### Films that contain titanium: surface energy, mean nearest-neighbour distance and work function

We calculate the surface energy, mean nearest-neighbour distance and work function of 16 films that contain titanium with PBEsol, running GPAW, and collect the results in this table.

| crystal | crystal structure | film | surface energy (J/m²) | mean nearest-neighbour distance (Å) | work function (eV) |
|---|---|---|---|---|---|
| TiMoC(100) | I-4m2 | 8.5 Å | 2.40 | 2.03 | 4.091 |
| Ti2C(001) | Fd-3m | 6.4 Å | 2.16 | 2.07 | 3.880 |
| TiNbN2(001) | I4_1/amd | 10.7 Å | 1.40 | 2.09 | 3.109 |
| TiPtSi2(100) | Pmn2_1 | 4.0 Å | 1.36 | 2.45 | 4.635 |
| ZrTiSi2(100) | Pmn2_1 | 7.4 Å | 2.08 | 2.49 | 3.782 |
| TiFe2Sn(110) | Heusler | 8.4 Å | 2.24 | 2.49 | 4.408 |
| TiPtGe2(010) | Pmc2_1 | 6.4 Å | 1.53 | 2.50 | 4.842 |
| TiCuRu2(110) | P4/mmm | 6.5 Å | 2.29 | 2.52 | 4.829 |
| TiNbSi3Ge(100) | C2 | 4.2 Å | 1.77 | 2.56 | 4.464 |
| TiCu(001) | P4/nmm | 11.7 Å | 2.73 | 2.56 | 4.261 |
| TiRu(110) | CsCl type | 8.6 Å | 2.82 | 2.58 | 4.673 |
| TiGe2(010) | Fddd | 8.5 Å | 1.55 | 2.58 | 4.490 |
| TiTa2Si3Ge3(001) | C2 | 13.3 Å | 2.39 | 2.60 | 4.287 |
| TiGaSb(100) | Fdd2 | 5.3 Å | 0.92 | 2.60 | 4.455 |
| TiAl2(010) | Pmmn | 3.7 Å | 1.66 | 2.67 | 3.845 |
| Ti2AlGa(110) | Pmmm | 4.6 Å | 1.88 | 2.72 | 4.399 |

The mean nearest-neighbour distance ranges from 2.03 Å for TiMoC(100) to 2.72 Å for Ti2AlGa(110). The mean nearest-neighbour distance varies without any clear dependence on the work function. With work functions of 3.880 eV and 3.845 eV, Ti2C(001) and TiAl2(010) are almost alike in this respect. Their mean nearest-neighbour distances, 2.07 Å and 2.67 Å, are not.